For 9 point defects in crystals that contain selenium, maximum gap near the Fermi level and distance to the site's neighbours were calculated with r2SCAN+D3(BJ)-ATM in the unnamed code and are tabulated below.

```
crystal	crystal structure	defect	max. gap near the Fermi level (eV)	mean distance to neighbours (Å)
Mo3Se2S4	–	Te-doped, sheet, cell of 27 atoms	1.67	2.7100
AlCuSe2	I-42d	Cd-doped, cell of 40 atoms	1.36	2.6495
ZrSeS	C2/m	25% N	0.90	2.0589
Zn6TeSe3S2	P2	N-doped, cell of 24 atoms	0.80	1.9782
GaAgSe2	I-42d	P-doped, cell of 32 atoms	0.73	2.3596
Ga2TeSe	R3m	14.3% As, −0.5% biaxial strain in the (0001) plane	0.64	2.4481
CdAg2SnSe2S2	Fmm2	12.5% Zn	0.45	2.4151
Sb2Te2Se	R-3m	P-doped, cell of 35 atoms	0.31	2.6139
Ga4GeSb2Se	I-42m	Sn-doped, cell of 40 atoms	0.29	2.5781
```

The maximum gap near the Fermi level ranges from 0.29 eV for Sn-doped Ga4GeSb2Se to 1.67 eV for Te-doped Mo3Se2S4. The maximum gap near the Fermi level appears unrelated to the distance to the site's neighbours within this set.